Band gaps computed for crystals that contain boron

Calculations with GLLB-SC in GPAW gave the band gaps of the 18 crystals that contain boron listed here. The crystal structures had been relaxed beforehand with rev-vdW-DF2. Unlike the other columns, the mean atomic mass was derived from the formula rather than calculated.

| crystal | structure | band gap (eV) | mean atomic mass (u) |
|---|---|---|---|
| AlB5As6 | Pm | 1.02 | 44.21 |
| BAs | P-6m2 | 0.98 | 42.87 |
| GaBS2 | P-6m2 | 2.33 | 36.16 |
| InB2N3 | Amm2 | 0.94 | 29.74 |
| GaB2PN2 | Cm | 1.84 | 25.06 |
| GaB3PN3 | Pmm2 | 2.73 | 21.89 |
| GaB5P3N3 | P-6m2 | 1.00 | 21.56 |
| B8SbN7 | Fmm2 | 1.89 | 19.14 |
| InB7N8 | Amm2 | 2.43 | 18.91 |
| ScB2N3 | Fmm2 | 2.34 | 18.10 |
| Al2B3PN4 | Cm | 0.76 | 17.34 |
| AlBN2 | P-62m | 5.22 | 16.45 |
| AlBN2 | P-3m1 | 4.67 | 16.45 |
| B8AsN7 | Fmm2 | 3.33 | 16.22 |
| Al3B5N8 | Pmm2 | 5.85 | 15.44 |
| AlB2N3 | Amm2 | 5.30 | 15.10 |
| BN | P6_3/mmc | 6.35 | 12.41 |
| BN | Fmm2 | 6.02 | 12.41 |

The band gap ranged from 0.76 eV for Al2B3PN4 to 6.35 eV for BN (P6_3/mmc). The crystals with the larger band gap generally had the lower mean atomic mass. The tendency did not hold for GaBS2 and Al2B3PN4. With a larger band gap (2.33 eV against 0.76 eV), GaBS2 nevertheless had the higher mean atomic mass of the two (36.16 u against 17.34 u). The band gap was almost equal for GaBS2 (2.33 eV) and ScB2N3 (2.34 eV), whereas the mean atomic mass was distinctly different (36.16 u and 18.10 u). Taken separately, the 15 crystals that contain nitrogen averaged 3.38 eV in band gap, while the others averaged 1.44 eV.